## Summary of distance to the site's neighbours and maximum gap near the Fermi level for point defects in crystals that contain nitrogen

Listed below are 16 point defects in crystals that contain nitrogen together with their distance to the site's neighbours and maximum gap near the Fermi level. These values were obtained from r2SCAN calculations in the unnamed plane-wave code.

| crystal | crystal structure | defect | mean distance to neighbours (Å) | max. gap near the Fermi level (eV) |
|---|---|---|---|---|
| CdCN2 | R-3m | B-doped, cell of 64 atoms | 1.3355 | 2.7 |
| CuBC4N4 | P-43m | As-doped, cell of 40 atoms | 1.6412 | 2.8 |
| GaN | wurtzite | 5.56% Si | 1.7827 | 2.4 |
| ScAlIn2N4 | P-42m | Si-doped, cell of 32 atoms | 1.7839 | 1.7 |
| Al3InN4 | P3m1 | Si-doped, cell of 32 atoms | 1.7984 | 1.5 |
| Mg2InSbN4 | Pmn2_1 | As-doped, cell of 32 atoms | 1.8220 | 1.7 |
| AlGaPN | Pmn2_1 | 12.5% Mn | 2.0025 | 0.3 |
| AlGa3In2N6 | P3m1 | O-doped, cell of 48 atoms | 2.0600 | 0.5 |
| ScAlN2 | Cm | Ge-doped, cell of 36 atoms | 2.0888 | 1.3 |
| Sc2GaInN4 | P3m1 | C-doped, cell of 32 atoms | 2.1774 | 1.3 |
| PtN2 | Pa-3 | In-doped, cell of 48 atoms | 2.1851 | 1.3 |
| ScInN2 | R-3m | Zr-doped, +1.6% biaxial strain in the (0001) plane, cell of 28 atoms | 2.2832 | 2.0 |
| YSc4N5 | C2/m | 4% C | 2.3277 | 0.3 |
| Y2ScAlN4 | R-3m | C-doped, cell of 32 atoms | 2.3331 | 0.3 |
| Y3AlN4 | R-3m | O-doped, cell of 32 atoms | 2.4293 | 0.8 |
| YSc2InN4 | I-4m2 | Se-doped, cell of 32 atoms | 2.5473 | 1.0 |

The distance to the site's neighbours tends to decrease as the maximum gap near the Fermi level increases. Crystals whose maximum gap near the Fermi level is larger mostly show a smaller distance to the site's neighbours. One exception is Zr-doped ScInN2, compared with AlGaPN with 12.5% Mn. Although the maximum gap near the Fermi level of Zr-doped ScInN2 is larger (2.0 eV against 0.3 eV), its distance to the site's neighbours (2.2832 Å) is larger than that of AlGaPN with 12.5% Mn (2.0025 Å). Separating the 4 crystals that contain yttrium from the rest gives mean maximum gaps near the Fermi level of 0.6 eV and 1.6 eV, respectively.